Crystals that contain oxygen: band gaps

This section reports the band gaps of 15 crystals that contain oxygen. The values were computed at the LAK level using VASP. The structures were not relaxed at the level used here. They were relaxed beforehand with r2SCAN. Mean atomic masses are taken from the formula of each crystal.

```
crystal	band gap (eV)	mean atomic mass (u)
Sr2Br2O (Cmmm)	3.79	70.2
HfSnO4 (Cmmm)	3.32	60.2
Sr2CdWO6 (Imm2)	3.66	56.7
Ba2NbRuO6 (P4/mmm)	0.00	56.5
KClO3 (R3m)	5.69	24.5
Ba3HfTi2O9 (P4/mmm)	2.31	55.3
SrCaNb2O6 (P4/mmm)	0.00	41.0
Ba3HfNb2O9 (P4/mmm)	0.00	61.4
ZrSiO4 (P-4m2)	3.16	30.6
CsKPO3F (Pnma)	5.30	38.6
Sc2MnFeO6 (R-3)	0.00	29.7
SrHfSi3O9 (P-6c2)	5.22	35.3
ZnAlInO4 (Imma)	3.05	38.7
KNb2BiO6 (I-42m)	0.00	53.0
Mg3Zn2Cd3O8 (Pmm2)	1.77	41.8
```

The mean band gap is 0.00 eV for the 4 crystals that contain niobium. It is 3.39 eV for all other crystals in the table. No clear trend connects the band gap with the mean atomic mass here.